Calculated values (revPBE, Quantum ESPRESSO 7.5) of the densities of states near the Fermi level for 16 crystals that contain niobium follow. All calculations use structures relaxed earlier with PBEsol. The mean atomic mass column follows directly from each formula.

```
crystal	mean atomic mass (u)	DOS within 0.2 eV of the Fermi level (states/eV per atom)
Nb3Al (Pm-3n)	76	1.46
LiNbNCl (P-6m2)	37	0.52
NbCrN2 (R-3m)	43	0.50
HfNb2Si3 (Cmmm)	75	0.49
NbWO4 (Cmmm)	57	0.49
NbWAsP3 (Cm)	74	0.40
HfNb3N4 (R-3m)	64	0.40
NbSi2 (P6_222)	50	0.36
ZrHfNbN3 (I4mm)	67	0.36
HfNbAs4 (Cm)	95	0.36
TaNbC2 (P4/nmm)	74	0.34
TaNbC2 (P4/mmm)	74	0.34
ZrNbPb2O6 (Pmm2)	69	0.29
ZrNbGe2O6 (Pmm2)	43	0.22
Sr2TiNbO6 (P4/mmm)	41	0.20
Sr2NbBiO6 (P4/mmm)	57	0.13
```

Density of states near the Fermi level ranges from 0.13 states/eV per atom for Sr2NbBiO6 to 1.46 states/eV per atom for Nb3Al. No clear link between density of states near the Fermi level and mean atomic mass appears here.